# Calculated Young's modulus and elastic constant C12 for crystals that contain calcium

The table below lists Young's modulus and elastic constant C12 for 13 crystals that contain calcium, calculated with SevenNet-0 in SevenNet 0.13.0. These results say nothing about whether every crystal listed can be synthesised. Several exist only on paper.

| crystal | structure | Young's modulus (GPa) | C12 (GPa) |
|---|---|---|---|
| CaAgAs | P6_3/mmc | 53 | 71.8 |
| Ca2PdCl2O2 | I4/mmm | 45 | 69.5 |
| CaZr4O8 | R-3m | 74 | 60.9 |
| Ba2CaHf3O9 | P-3m1 | 226 | 100.4 |
| Ca2VCoO6 | P4/mmm | 158 | 101.9 |
| Ca2SO | P4/mmm | 111 | 44.7 |
| SrCa6Ge | P4/mmm | 15 | 17.2 |
| Ca2MnFeSi2 | P-4m2 | 59 | 24.7 |
| BaCaNb2O6 | P4/mmm | 165 | 105.8 |
| SrCa6Sn | P4/mmm | 19 | 16.4 |
| Ca2Hg3Sn | R-3m | 23 | 38.7 |
| CaV2PbO6 | P4/mmm | 128 | 121.5 |
| CaCuO2 | P4/mmm | 149 | 145.2 |

In general, the elastic constant C12 is higher where the Young's modulus is higher. Against the tendency, Ba2CaHf3O9 shows a higher Young's modulus than CaV2PbO6 (226 GPa against 128 GPa) together with a lower elastic constant C12 (100.4 GPa against 121.5 GPa). Averaged over the 8 crystals that contain oxygen, the elastic constant C12 is 93.7 GPa, against 33.8 GPa for the remaining crystals. Of all entries, CaCuO2 has the highest elastic constant C12 (145.2 GPa) and SrCa6Sn the lowest (16.4 GPa).